This table collects mean nearest-neighbour distance and formation energy for 17 crystals of space group Imm2, all obtained from PET-OMat-S calculations in UPET 0.3.1.

```
crystal,mean nearest-neighbour distance (Å),formation energy (eV/atom)
Ga2InAs2P,2.45,-0.3081
Co3Re,2.50,0.0811
ZrHfCr3N5,2.12,-0.9662
AlGa2Sb2N,2.34,-0.0443
HfTiNbN3,2.18,-1.5232
Hf3Ti,3.04,0.0302
TaVP2,2.44,-0.8323
AlGa2As2P,2.42,-0.4132
GaIn2As2P,2.51,-0.2557
Sr4Au4Bi2AsP,2.91,-0.7592
Co2Ni2PdSi10,2.33,-0.3753
Ge2Sn,2.57,0.0336
TiVWN3,2.07,-0.9261
V3Ir4W,2.53,-0.4207
Ti3Nb2C2N3,2.16,-1.1669
V4Ge5Sn,2.53,0.1303
Hf3TiN4,2.22,-1.7311
```

The formation energy is highest for V4Ge5Sn, at 0.1303 eV/atom, and lowest for Hf3TiN4, at -1.7311 eV/atom. Most crystals with a larger mean nearest-neighbour distance also show a higher formation energy. One exception is Sr4Au4Bi2AsP against AlGa2Sb2N: Sr4Au4Bi2AsP has the larger mean nearest-neighbour distance (2.91 Å against 2.34 Å), yet its formation energy is lower (-0.7592 eV/atom against -0.0443 eV/atom). The 6 crystals that contain nitrogen have a mean formation energy of -1.0596 eV/atom. The others average -0.2808 eV/atom.